The table lists the maximum atomic spin moments of 14 crystals that contain manganese, calculated with PBEsol in GPAW 26.7.0. Structural relaxation had been done earlier with PBE, and those structures were used as input. The mean atomic mass required no calculation. It was determined from the formula of each crystal.

| crystal | structure | max. spin moment of an atom (μB) | mean atomic mass (u) |
|---|---|---|---|
| MnCu7Bi4 | Amm2 | 3.284 | 111.3 |
| Mn2ZnCdTe4 | Pm | 4.196 | 99.8 |
| MnGa2Se4 | I-42m | 4.144 | 72.9 |
| MnSe | NiAs type | 3.917 | 67.0 |
| MnGa4 | Im-3m | 1.203 | 66.8 |
| MnCu7As4 | Amm2 | 2.969 | 66.6 |
| MnFeNi | Fmm2 | 1.937 | 56.5 |
| MnNiP | Pnma | 2.241 | 48.2 |
| MnZn4S5 | P3m1 | 4.181 | 47.7 |
| MnCoSi | Pnma | 2.754 | 47.3 |
| MnS | I-4m2 | 3.890 | 43.5 |
| MnCoRu2O6 | R3 | 2.768 | 41.2 |
| Mg4MnS5 | P3m1 | 4.220 | 31.2 |
| Mg7Mn | Fm-3m | 3.599 | 28.1 |

- Of all entries, the maximum atomic spin moment of Mg4MnS5 was largest (4.220 μB), and that of MnGa4 was smallest (1.203 μB).
- Comparing mean atomic mass with maximum atomic spin moment for these crystals gave no clear tendency in either direction.
- The mean maximum atomic spin moment was 4.097 μB for the 3 crystals that contain sulfur, and 3.001 μB for the rest.